The formation energy, elastic constant C11 and shear modulus in this table come from PBEsol calculations in VASP 6.6.1 and cover 18 crystals that contain strontium.

```
crystal                formation energy (eV/atom)  C11 (GPa)  shear modulus (GPa)
Na4SrSe2I2 (P4/mmm)                        -1.263      24.85                  5.3
SrSnP (P4/nmm)                             -0.770      74.34                 25.4
SrPdO2 (P4/mmm)                            -1.707     295.03                 61.2
SrAsH (R3m)                                -0.732      68.67                 22.1
SrMoO4 (I4_1/a)                            -2.642     120.18                 33.6
SrCrO2 (P4/mmm)                            -2.176     229.10                 66.7
NaSrAs (half-Heusler)                      -0.836      61.23                 17.5
SrSbH (R3m)                                -0.557      53.50                 15.2
SrCd2SbP (P3m1)                            -0.519      92.69                 25.1
Sr2VGaO6 (Fm-3m)                           -2.660     292.48                102.2
Sr2NiMoO6 (Fm-3m)                          -2.324     261.17                 77.3
Sr2IN (R-3m)                               -1.259      89.66                 28.0
SrPbSe2 (R-3m)                             -1.286      82.85                 27.7
Sr2HN (R-3m)                               -0.706     108.18                 31.6
Sr3LiAsO6 (R-3c)                           -2.467     213.08                 59.7
SrZrO3 (P4/mbm)                            -3.398     242.75                 94.8
SrWS4 (I4_1/a)                             -0.951      58.93                 11.4
SrMg2ZnIn (I4mm)                           -0.230      41.69                 12.9
```

Of all entries, SrPdO2 has the highest elastic constant C11, at 295.03 GPa, and Na4SrSe2I2 has the lowest, at 24.85 GPa. Where the elastic constant C11 is higher, the shear modulus is usually higher too. SrPdO2 does not fit the trend. Compared with SrZrO3, its elastic constant C11 is higher (295.03 GPa against 242.75 GPa), while its shear modulus is lower (61.2 GPa against 94.8 GPa). With almost equal elastic constants C11, 295.03 GPa for SrPdO2 and 292.48 GPa for Sr2VGaO6, the two still differ clearly in shear modulus: 61.2 GPa against 102.2 GPa. Mean elastic constant C11: 236.26 GPa for the 7 crystals that contain oxygen, 68.78 GPa for all others.